Elastic constant C11, lattice parameter a and elastic constant C44 of crystals of space group I-42d

The table gives elastic constant C11, lattice parameter a and elastic constant C44 for 10 crystals of space group I-42d, calculated with PET-OMat-S in UPET.

| crystal | C11 (GPa) | a (Å) | C44 (GPa) |
|---|---|---|---|
| LiYS2 | 33.16 | 5.81 | 12.6 |
| ScInN2 | 162.44 | 4.97 | 65.3 |
| HfSe2 | 13.62 | 6.24 | 6.2 |
| LiInTe2 | 28.24 | 6.55 | 12.6 |
| LiInSe2 | 40.57 | 6.05 | 19.7 |
| LiInS2 | 49.54 | 5.76 | 26.0 |
| Ga2SiSe | 87.02 | 5.75 | 43.6 |
| AlAgTe2 | 57.16 | 6.42 | 21.8 |
| ZnSiSb2 | 78.08 | 6.13 | 39.9 |
| BeSiAs2 | 128.64 | 5.37 | 67.7 |

Broadly, elastic constant C11 rises with elastic constant C44. LiInS2 and AlAgTe2 go against this tendency. The elastic constant C44 of LiInS2 is 26.0 GPa and that of AlAgTe2 is 21.8 GPa, but the elastic constant C11 of LiInS2, 49.54 GPa, is lower than that of AlAgTe2, 57.16 GPa.